For 13 point defects in crystals that contain aluminium, the substitution energy and distance to the site's neighbours were calculated with PBEsol using VASP 6.6.1. The results are given in the table.

| crystal | crystal structure | defect | substitution energy (eV) | mean distance to neighbours (Å) |
|---|---|---|---|---|
| TiTaAl4 | Amm2 | Pb-doped, cell of 36 atoms | 2.046 | 2.89 |
| InAlSb2 | R3m | Ge-doped, +0.75% biaxial strain in the (0001) plane, cell of 28 atoms | 0.993 | 2.76 |
| Al2CuAg | P4mm | Au-doped, cell of 32 atoms | −0.476 | 2.78 |
| ZrAl2 | P6_3/mmc | Si-doped, cell of 36 atoms | −0.009 | 2.63 |
| Al5Co2 | P6_3/mmc | Si-doped, cell of 28 atoms | 0.268 | 2.76 |
| Al3Sb2P | I-4m2 | Ge-doped, cell of 30 atoms | 1.444 | 2.52 |
| AlGaAu | I-4m2 | Si-doped, +4.5% biaxial strain in the (001) plane, cell of 24 atoms | 0.412 | 2.87 |
| GaAlN2 | Pmc2_1 | Sn-doped, cell of 32 atoms | 3.286 | 2.14 |
| Al3Pd2 | C2/m | Ag-doped, −1.5% biaxial strain in the (11-20) plane, cell of 30 atoms | 1.731 | 2.71 |
| Al2Ga4As3P3 | Pm | Sn-doped, cell of 24 atoms | 2.166 | 2.57 |
| Al3Ag | C2/m | Cd-doped, cell of 36 atoms | 0.445 | 2.88 |
| Al2In | CdI2 type | Cd-doped, cell of 27 atoms | 0.030 | 3.06 |
| Al5Ga3P8 | P3m1 | O-doped, cell of 32 atoms | −1.601 | 2.26 |

The largest distance to the site's neighbours in the table is found for Cd-doped Al2In, with 3.06 Å. The smallest distance to the site's neighbours is that of Sn-doped GaAlN2, with 2.14 Å. In this set of crystals, the distance to the site's neighbours does not follow the substitution energy in any clear way. Averaged over the 4 crystals that contain gallium, the distance to the site's neighbours is 2.46 Å, while the other crystals give a mean of 2.78 Å. Defect energies are for the neutral charge state and for exchange of atoms with the elements in their pure form.